Calculations with PBEsol in VASP were carried out for 9 crystals that contain fluorine, and the resulting formation energy and minimum direct gap are tabulated below.

```
crystal   structure  formation energy (eV/atom)  minimum direct gap (eV)
CaLiAlF6      P-31c                      -3.607                    7.800
CaZrF6        Fm-3m                      -3.858                    6.976
LiLaF4        P-6m2                      -3.518                    5.385
MgCdHF3        Cmcm                      -2.105                    4.479
K2PbF4       I4/mmm                      -2.484                    3.456
ScHF2        P4/mmm                      -2.707                    2.891
TiSnF6        Fm-3m                      -2.991                    2.472
HfTiN2F2      P-4m2                      -2.202                    2.396
CsReN2F2       C2/c                      -1.057                    1.060
```

On the whole, a larger minimum direct gap is accompanied by a lower formation energy, though some exceptions occur. Exceptions do occur. For MgCdHF3, a minimum direct gap of 4.479 eV is found together with a formation energy of -2.105 eV/atom, and for TiSnF6, a minimum direct gap of 2.472 eV together with a formation energy of -2.991 eV/atom. Thus MgCdHF3 has the larger minimum direct gap, but its formation energy is higher.

These calculations say nothing about whether each crystal can be made. Some of the crystals considered exist only on paper.